**Results for crystals of two elements: maximum atomic spin moment, degree of spin polarisation near the Fermi level and Fermi velocity**

The maximum atomic spin moment, degree of spin polarisation near the Fermi level and Fermi velocity in the following table are calculated values. They were obtained with RPBE in SIESTA for 14 crystals of two elements. Note the two steps: the structures were relaxed with PBE, and the properties were calculated afterwards with a different method. Unlike the other columns, the mean atomic mass comes straight from the formula and not from the calculations.

```
crystal	max. spin moment of an atom (μB)	mean atomic mass (u)	degree of spin polarisation (%)	mean Fermi velocity (×10⁵ m/s)
CoPt (CsCl type)	2.0	127.0	87.95	2.5
FeRh (CsCl type)	3.2	79.4	81.02	3.0
Ni2Cu (I4/mmm)	0.5	60.3	72.48	2.2
CoAg (WC type)	1.9	83.4	71.27	3.4
Co2Cu (I4/mmm)	1.6	60.5	67.99	3.5
CoPt (P4/mmm)	1.9	127.0	67.03	3.7
Co2Pd (CdI2 type)	1.8	74.8	63.71	3.7
NiPt (P4/mmm)	0.8	126.9	63.53	3.3
InNi3 (Cu3Au type)	0.3	72.7	57.75	2.3
TiCo (CsCl type)	1.0	53.4	50.84	3.6
FePt (P4/mmm)	3.0	125.5	46.08	5.1
HfCo (CsCl type)	1.0	118.7	24.24	4.1
In2Co (I4/mmm)	0.8	96.2	19.17	4.3
MnPt3 (Cu3Au type)	4.0	160.0	18.53	4.2
```

If you compare the Fermi velocity and the degree of spin polarisation near the Fermi level column, you will see that a higher Fermi velocity mostly goes with a lower degree of spin polarisation near the Fermi level. CoAg and InNi3 go against this tendency. The Fermi velocity is 3.4 ×10⁵ m/s for CoAg and 2.3 ×10⁵ m/s for InNi3, so it is higher for CoAg, but the degree of spin polarisation near the Fermi level of CoAg is higher: 71.27 % compared with 57.75 %. The degree of spin polarisation near the Fermi level ranges from 18.53 % for MnPt3 to 87.95 % for CoPt (CsCl type).